### Comparing volume per atom and maximum atomic spin moment across crystals that contain ruthenium

I calculated the volume per atom and maximum atomic spin moment of 12 crystals that contain ruthenium with PBE. The program used was VASP. The results are collected in the table.

<table>
<tr><th>crystal</th><th>volume per atom (Å³)</th><th>max. spin moment of an atom (μB)</th></tr>
<tr><td>TiFe2RuO6 (R3)</td><td>10.46</td><td>3.62</td></tr>
<tr><td>Nb5CrRu10C4 (P4/m)</td><td>13.15</td><td>2.50</td></tr>
<tr><td>La5V2Ru3 (I2_13)</td><td>24.97</td><td>1.65</td></tr>
<tr><td>NaRuO2 (R-3m)</td><td>11.11</td><td>0.85</td></tr>
<tr><td>ScAl2RuO6 (R3)</td><td>10.06</td><td>0.80</td></tr>
<tr><td>Sc2RuBiO6 (R3)</td><td>12.83</td><td>0.78</td></tr>
<tr><td>La2AlRuO6 (R-3)</td><td>11.91</td><td>0.72</td></tr>
<tr><td>KLaRu2O6 (P4/mmm)</td><td>12.40</td><td>0.34</td></tr>
<tr><td>CoPdRu2Si2 (P-6m2)</td><td>13.00</td><td>0.13</td></tr>
<tr><td>V3Rh3Ru2 (Pbam)</td><td>13.80</td><td>0.00</td></tr>
<tr><td>VRuC (Pmma)</td><td>10.54</td><td>0.00</td></tr>
<tr><td>NiRu3Si2Ge (Pnma)</td><td>12.89</td><td>0.00</td></tr>
</table>

There is no obvious pattern linking the volume per atom to the maximum atomic spin moment in these data. Nb5CrRu10C4 has a volume per atom of 13.15 Å³, and CoPdRu2Si2 has 13.00 Å³. These are nearly the same. Their values of maximum atomic spin moment, 2.50 μB and 0.13 μB, are clearly different.